The table below gives calculated values of the minimum optical phonon frequency and density for 12 crystals of space group R-3m that contain arsenic. All calculations used MACE-MPA-0 as implemented in MACE.

| crystal | min. optical phonon at Γ (cm⁻¹) | density (g/cm³) |
|---|---|---|
| Hf5As4C | 50 | 11.0 |
| AuAsO2 | -162 | 8.3 |
| Ti2InFe4As | 115 | 8.1 |
| Ce2AsP | 110 | 6.3 |
| Cd2AsBr | -44 | 6.0 |
| Cd2AsCl | -64 | 5.6 |
| AgAsS2 | -69 | 5.3 |
| GaAs | 53 | 5.1 |
| MgGa2As2 | 62 | 4.8 |
| Li4GaIn2As | 36 | 4.7 |
| MgSiAs2 | 121 | 4.5 |
| Mg6Sb3As | -49 | 3.4 |

Among the crystals listed, the highest density is found for Hf5As4C, at 11.0 g/cm³, while Mg6Sb3As has the lowest, at 3.4 g/cm³. In the present data, minimum optical phonon frequency and density vary largely independently of each other.

Imaginary frequencies appear in the table as negative values. Their presence shows that the structure is dynamically unstable in the form considered.